**Calculated band gap, density, maximum zone-centre phonon frequency without LO shift and volume per atom of crystals of space group Cmcm**

Listed below are 6 crystals of space group Cmcm together with their band gap, density, maximum zone-centre phonon frequency without LO shift and volume per atom. These values were obtained from calculations with PBEsol performed in GPAW 26.7.0.

| crystal | band gap (eV) | density (g/cm³) | max. phonon at Γ, no LO shift (cm⁻¹) | volume per atom (Å³) |
|---|---|---|---|---|
| AgAuTe | 0.0 | 9.72 | 190.5 | 24.631 |
| TaB | 0.0 | 14.31 | 612.8 | 11.126 |
| CuAgSe | 0.0 | 7.21 | 231.5 | 19.235 |
| InBr | 0.6 | 5.39 | 101.6 | 29.999 |
| NaAsF4 | 4.5 | 2.47 | 635.2 | 19.470 |
| MgZnHF3 | 4.8 | 3.79 | 1675.8 | 10.775 |

In most cases, a larger band gap was accompanied by a lower density. A comparison of MgZnHF3 and NaAsF4 gave a contrary result: MgZnHF3 had a larger band gap (4.8 eV, against 4.5 eV for NaAsF4), but its density was higher (3.79 g/cm³, against 2.47 g/cm³). Band gaps from PBEsol tend to be smaller than those found by measurement.